**Table of volumes per atom for crystals with the fluorite structure**

Listed below are 9 crystals with the fluorite structure with their volumes per atom, calculated in the unnamed code at the PBE level. The mean atomic mass follows from the chemical formula and is not a result of the calculations.

```
crystal	volume per atom (Å³)	mean atomic mass (u)
InAs2	25.0	88.22
AlGa2	20.2	55.48
CO2	7.6	14.67
HfN2	11.7	68.83
GaAs2	21.5	73.19
SrF2	16.8	41.87
WS2	18.1	82.65
SbSe2	27.5	93.23
TlAs2	26.8	118.07
```

In most cases, a higher mean atomic mass goes with a larger volume per atom. The tendency does not hold for HfN2 compared with AlGa2. Although the mean atomic mass of HfN2 is higher, at 68.83 u against 55.48 u, its volume per atom of 11.7 Å³ is smaller than the 20.2 Å³ of AlGa2. The series GaAs2 21.5 Å³, InAs2 25.0 Å³, TlAs2 26.8 Å³ varies a single element down its group. Each step raises the volume per atom.